**Crystals of three elements, density and volume per atom**

I ran PET-OMAD-S calculations in UPET 0.3.1 for 11 crystals of three elements, and the table collects their density and volume per atom. I took the mean atomic mass straight from the formula, not from the calculations.

```
crystal      structure  mean atomic mass (u)  density (g/cm³)  volume per atom (Å³)
InAu3Sb2        I4/mmm                 158.2             11.7                22.541
HgSiSb2            R3m                 118.0              6.4                30.412
HfFeSe    half-Heusler                 104.4             10.9                15.855
ScZn2Au        Heusler                  93.2              9.8                15.747
SnPbO2             R3m                  89.5              8.2                18.097
Li2AgBi        Heusler                  82.7              7.6                17.992
Nb2SeS            Pmm2                  74.2              7.6                16.240
CsBiF4            R-3m                  69.6              5.9                19.525
HfNbO4        I4_1/amd                  55.9              9.0                10.338
HfPbH6            C2/m                  49.0              9.5                 8.589
TiSiC2           P-4m2                  25.0              3.6                11.649
```

I see a general tendency for a larger volume per atom to go with a higher mean atomic mass. CsBiF4 does not fit the trend. Compared with HfFeSe, its volume per atom is larger (19.525 Å³ against 15.855 Å³), while its mean atomic mass is lower (69.6 u against 104.4 u). Of all entries, HgSiSb2 has the largest volume per atom, at 30.412 Å³, and HfPbH6 has the smallest, at 8.589 Å³. Of the entries, 3 contain hafnium. Their mean volume per atom is 11.594 Å³, while the other crystals come to 19.025 Å³.